Computed effective hole mass, effective electron mass and minimum direct gap for a set of crystals that contain magnesium

In this example, 11 crystals that contain magnesium are compared. Their effective hole mass, effective electron mass and minimum direct gap were calculated with mBJ, using VASP. The crystal structures used here had been relaxed beforehand with a different method, PBEsol. The mean atomic mass is not calculated in the same way as the other columns. It is obtained from the formula alone.

```
crystal            hole mass (mₑ)  electron mass (mₑ)  minimum direct gap (eV)  mean atomic mass (u)
Mg2CdHgTe4 (Cm)               0.4                 0.2                    1.776                109.00
CaMg2Sb2 (P-3m1)              0.3                 0.3                    1.965                 66.44
MgIn2S4 (spinel)              0.9                 0.5                    3.014                 54.60
BaMg2P2 (P-3m1)               0.5                 0.5                    2.400                 49.58
MgWO4 (P2/c)                  3.1                 3.1                    4.567                 45.36
MgZn2CdO4 (Pm)                1.2                 0.4                    2.528                 41.43
Mg2Zn3CdO6 (P3m1)             1.4                 0.6                    1.637                 37.76
MgZnAs2O7 (C2)                4.2                 0.5                    4.626                 31.96
Mg2AlGa3O8 (R-3m)             1.7                 0.4                    5.663                 29.48
MgGeO3 (Pnma)                 1.6                 0.5                    4.671                 28.99
MgSiO3 (Pnma)                 1.7                 0.5                    7.329                 20.08
```

The effective hole mass ranges from 0.3 mₑ for CaMg2Sb2 to 4.2 mₑ for MgZnAs2O7. A larger effective hole mass mostly goes with a lower mean atomic mass in this table, but not in every case.

Not all crystals follow the trend, as MgWO4 and MgGeO3 show. The effective hole mass is larger for MgWO4 (3.1 mₑ versus 1.6 mₑ), but the mean atomic mass of MgWO4, 45.36 u, is higher than that of MgGeO3, 28.99 u. A second case of this kind is given by MgZnAs2O7 and MgSiO3. The effective hole mass is 4.2 mₑ for MgZnAs2O7 and 1.7 mₑ for MgSiO3, so it is larger for MgZnAs2O7. The mean atomic mass, however, is 31.96 u for MgZnAs2O7 and 20.08 u for MgSiO3, which means that it is higher for MgZnAs2O7.